Below are change in volume per atom, distance to the site's neighbours and gap between filled and empty levels of 11 point defects in crystals that contain oxygen. All values were calculated in the unnamed plane-wave code with PBEsol.

| crystal | crystal structure | defect | change in volume (%) | mean distance to neighbours (Å) | gap between filled and empty levels (eV) |
|---|---|---|---|---|---|
| Ac2BrClO2 | P4mm | I-doped, cell of 24 atoms | 3.30 | 3.702 | 3.95 |
| GeO2 | rutile | 6.25% Pb | 2.94 | 2.093 | 1.20 |
| CaV2O6 | C2/m | Nb-doped, cell of 27 atoms | 2.46 | 1.929 | 2.81 |
| YNbO4 | P2/c | 6.25% N | 0.78 | 1.973 | 0.68 |
| ZnSnO3 | R-3 | Nb-doped, cell of 40 atoms | 0.73 | 2.014 | 0.00 |
| BiFeO3 | R3c | Na-doped, cell of 40 atoms | 0.72 | 2.218 | 0.00 |
| Al3InO6 | R3 | Si-doped, cell of 40 atoms | 0.28 | 1.816 | 0.00 |
| MgZn2O3 | I-4m2 | Al-doped, −2.4% biaxial strain in the (001) plane, cell of 54 atoms | 0.01 | 1.800 | 0.00 |
| MgPbO3 | R3c | Cu-doped, cell of 40 atoms | −0.11 | 2.083 | 0.00 |
| Ag2O3 | Fdd2 | 25% In | −0.26 | 2.203 | 0.47 |
| Hf3N2O3 | Cmcm | Nb-doped, cell of 32 atoms | −0.35 | 2.094 | 0.00 |

In most cases a crystal with a larger gap between filled and empty levels also has a larger change in volume per atom. Ag2O3 with 25% In is an exception: its gap between filled and empty levels is larger than that of Nb-doped ZnSnO3 (0.47 eV against 0.00 eV), yet its change in volume per atom is smaller (−0.26 % against 0.73 %). Of all entries, I-doped Ac2BrClO2 has the largest change in volume per atom and Nb-doped Hf3N2O3 the smallest change in volume per atom, at 3.30 % and −0.35 %.